We ran vdW-DF-C09 calculations in SIESTA for 12 films that contain nitrogen, and the table shows the resulting band gap, ionisation energy and electron affinity. Structure relaxation was done in an earlier step, using PBEsol.

| crystal | crystal structure | film | band gap (eV) | ionisation energy (eV) | electron affinity (eV) |
|---|---|---|---|---|---|
| KCSN(010) | Pbcm | 6.6 Å | 4.365 | 5.974 | 1.609 |
| ScAlN2(11-20) | P3m1 | 6.7 Å | 2.356 | 4.347 | 1.991 |
| Ga2PN(11-20) | P3m1 | 3.5 Å | 2.215 | 5.368 | 3.153 |
| AlGa5N6(10-10) | P31m | 14.3 Å | 2.160 | 5.986 | 3.825 |
| Si3N4(0001) | P6_3/m | 7.3 Å | 1.800 | 5.789 | 3.990 |
| AlB3PN3(010) | Cm | 5.6 Å | 1.646 | 5.383 | 3.738 |
| MgGeN2(11-20) | P3m1 | 6.4 Å | 1.108 | 4.933 | 3.825 |
| Sc3In2N5(110) | I4/mmm | 9.1 Å | 0.782 | 4.109 | 3.327 |
| NaSnN(11-20) | P6_3mc | 10.0 Å | 0.770 | 3.258 | 2.488 |
| Ba3GaN3(0001) | P6_3/m | 14.2 Å | 0.539 | 2.312 | 1.773 |
| Sc4AlN5(100) | I4/m | 13.9 Å | 0.421 | 3.497 | 3.076 |
| GaInSbN(11-20) | P3m1 | 7.8 Å | 0.204 | 4.491 | 4.286 |

Among the crystals in the table, KCSN(010) has the largest band gap at 4.365 eV, and GaInSbN(11-20) has the smallest at 0.204 eV. Crystals with a higher ionisation energy tend to have a larger band gap as well, though not in every case.

One exception is AlB3PN3(010). Its ionisation energy is higher than that of ScAlN2(11-20) (5.383 eV against 4.347 eV), yet its band gap is smaller (1.646 eV against 2.356 eV). Although KCSN(010) and AlGa5N6(10-10) match closely in ionisation energy, at 5.974 eV and 5.986 eV, they differ clearly in band gap, at 4.365 eV and 2.160 eV.